# Sheets that contain bismuth compared by energy above the bulk, minimum direct gap and mean nearest-neighbour distance

This table covers 10 sheets that contain bismuth and gives energy above the bulk, minimum direct gap and mean nearest-neighbour distance for each. The values come from r2SCAN+rVV10 calculations run in the unnamed plane-wave code.

```
crystal              form  energy above the bulk (J/m²)  minimum direct gap (eV)  mean nearest-neighbour distance (Å)
AgBiP2Se6        3 layers                          0.28                     1.84                               2.3274
LiBiBr2Cl2       3 layers                          0.24                     3.30                               2.6770
LaBiI2O2         2 layers                          0.30                     1.87                               2.7187
BiSbSe3      single layer                          0.30                     1.27                               2.8547
BiSb5Te6Se3  single layer                          0.30                     1.06                               2.9781
GeBiSbTe4    single layer                          0.34                     0.69                               2.9793
Bi3SbTe6         3 layers                          0.29                     0.71                               3.0551
BiSbTe3          2 layers                          0.31                     0.74                               3.0558
SnBiSbTe4    single layer                          0.31                     0.90                               3.0712
Bi2Te3           2 layers                          0.31                     0.88                               3.0960
```

Sort the rows by minimum direct gap, and the mean nearest-neighbour distance mostly falls. SnBiSbTe4 and GeBiSbTe4 go against this. SnBiSbTe4 has the larger minimum direct gap (0.90 eV against 0.69 eV) but the larger mean nearest-neighbour distance (3.0712 Å against 2.9793 Å). A further exception: Bi2Te3 has a larger minimum direct gap than Bi3SbTe6 (0.88 eV vs. 0.71 eV), but its mean nearest-neighbour distance is larger (3.0960 Å vs. 3.0551 Å).